The formation energy, maximum atomic spin moment and volume per atom of crystals of space group C2/c that contain fluorine

For 9 crystals of space group C2/c that contain fluorine, the following table gives the formation energy, maximum atomic spin moment and volume per atom as calculated with PBE+U in VASP. The mean atomic mass is not a result of the calculations. It follows directly from the formula.

```
crystal    formation energy (eV/atom)  max. spin moment of an atom (μB)  mean atomic mass (u)  volume per atom (Å³)
Ba3MnO4F                        -2.91                               3.7                 61.10                 17.87
CrBiO2F2                        -2.40                               2.9                 55.16                 14.29
CrSbO2F2                        -2.45                               2.9                 40.62                 13.69
CsVCuF6                         -2.78                               1.8                 40.15                 16.63
SrInNiF7                        -3.06                               1.8                 39.41                 13.58
BaCrFeF7                        -3.26                               3.8                 37.82                 14.34
LiCr2PbF9                       -2.99                               2.9                 37.62                 13.57
LiCrFeF6                        -2.95                               3.8                 25.42                 11.46
MgVF5                           -3.47                               1.9                 24.32                 12.94
```

As a rule of thumb, the volume per atom tends to be larger where the mean atomic mass is higher. There are exceptions. Not every crystal fits, though. CrBiO2F2 has a higher mean atomic mass than CsVCuF6 (55.16 u against 40.15 u), yet a smaller volume per atom (14.29 Å³ against 16.63 Å³). Looking down the volume per atom column, the largest value belongs to Ba3MnO4F (17.87 Å³) and the smallest to LiCrFeF6 (11.46 Å³). If we split the table, the 5 crystals that contain chromium come to a mean volume per atom of 13.47 Å³, against 15.25 Å³ for all others.